Computed mean nearest-neighbour distance and formation energy across a set of crystals of space group Pm that contain selenium

Listed here are 10 crystals of space group Pm that contain selenium together with their mean nearest-neighbour distance and formation energy, which were obtained from r2SCAN+rVV10 calculations in VASP 6.6.1.

\begin{tabular}{lrr}
\hline
crystal & mean nearest-neighbour distance (Å) & formation energy (eV/atom) \\
\hline
Pb8Te3Se4S & 3.0285 & -0.59 \\
Sn4TeSe3 & 2.7829 & -0.42 \\
Sn8Te3Se4S & 2.7765 & -0.39 \\
Ta3WTe7Se & 2.7538 & -0.35 \\
Ta2Mo2Te7Se & 2.7237 & -0.39 \\
WTeSe & 2.5992 & -0.32 \\
Ge4TeSe3 & 2.5725 & -0.15 \\
Ge8Te3Se4S & 2.5616 & -0.13 \\
WMo3TeSe3S4 & 2.4596 & -0.81 \\
WSeS & 2.4491 & -0.79 \\
\hline
\end{tabular}

For these entries, knowing the mean nearest-neighbour distance does not allow the formation energy to be judged in any clear way. The series Ge8Te3Se4S 2.5616 Å, Sn8Te3Se4S 2.7765 Å, Pb8Te3Se4S 3.0285 Å shows a steady rise of the mean nearest-neighbour distance as one element is exchanged for those below it in its group. The smallest mean nearest-neighbour distance is found for WSeS (2.4491 Å), the largest mean nearest-neighbour distance for Pb8Te3Se4S (3.0285 Å).